## Crystals of three elements: mean nearest-neighbour distance and density

Calculations with PET-OMAD-S in UPET gave the mean nearest-neighbour distance and density of 14 crystals of three elements. The table shows the results. The column for mean atomic mass does not come from the calculations. It is taken from the formula.

| crystal | mean nearest-neighbour distance (Å) | mean atomic mass (u) | density (g/cm³) |
|---|---|---|---|
| NaSrP (half-Heusler) | 3.03 | 47 | 2.76 |
| WSi3O8 (C2) | 1.64 | 33 | 3.36 |
| CuScO2 (P6_3/mmc) | 1.89 | 35 | 4.65 |
| Ga3InAs4 (Pmm2) | 2.47 | 78 | 5.39 |
| Ti3InGe (Pm-3m) | 2.53 | 66 | 5.40 |
| VMoSi4 (C2/m) | 2.55 | 43 | 5.56 |
| YGa3N4 (Cm) | 1.98 | 44 | 5.68 |
| LaSiGe (I-4m2) | 2.68 | 80 | 6.02 |
| ScInN2 (P-3m1) | 2.27 | 47 | 6.58 |
| HfNb4C3 (P6_3/mmc) | 2.31 | 73 | 9.03 |
| GePb5C4 (R3m) | 2.33 | 116 | 9.37 |
| W4Si7Ge (Imm2) | 2.59 | 84 | 10.25 |
| Hf2CN (P4/mmm) | 2.28 | 96 | 13.49 |
| W3MoN4 (P-6m2) | 2.17 | 88 | 14.53 |

Crystals with a higher mean atomic mass mostly have a higher density as well. Ga3InAs4 and ScInN2 go against this trend. Ga3InAs4 has the higher mean atomic mass of the two, 78 u against 47 u. Yet its density is lower: 5.39 g/cm³ against 6.58 g/cm³.

Ga3InAs4 is less dense than ScInN2, although its atoms are heavier. The reason is that they take up more room: 24.025 Å³ per atom against 11.850 Å³. Of all crystals here, W3MoN4 has the highest density, with 14.53 g/cm³. At the other end is NaSrP, with 2.76 g/cm³.